We calculate the volume per atom, shear modulus and bulk modulus of 12 crystals of two elements. We use AM05 and run the calculations in VASP 6.6.1. The table below shows the results.

```
crystal    structure  volume per atom (Å³)  shear modulus (GPa)  bulk modulus (GPa)
GeSn     zinc blende                 28.94                 30.7               50.73
Y2Se3          P-3m1                 25.98                 13.3               58.28
Mg3Sc     Cu3Au type                 22.60                 17.1               45.07
ScIn3     Cu3Au type                 22.14                 28.3               64.12
SiGe     zinc blende                 21.51                 56.8               79.81
SiGe          Pmc2_1                 21.51                 56.3               80.08
LaO        rock salt                 16.54                 69.7              137.08
Au3Pd     Cu3Au type                 16.24                 33.9              181.18
BeS      zinc blende                 14.25                 66.0               94.38
NiSi2         I4/mmm                 12.33                 20.7              155.07
SnO2        P4_2/mnm                 12.24                 88.6              186.27
HfC        rock salt                 12.16                194.8              256.03
```

- As a rule, a higher bulk modulus comes with a smaller volume per atom. The rule is a tendency, not a law.
- An exception is GeSn against Mg3Sc. Its bulk modulus is higher (50.73 GPa against 45.07 GPa), yet its volume per atom is larger (28.94 Å³ against 22.60 Å³).
- The 3 crystals that contain germanium have a mean volume per atom of 23.99 Å³. The others have a mean of 17.16 Å³.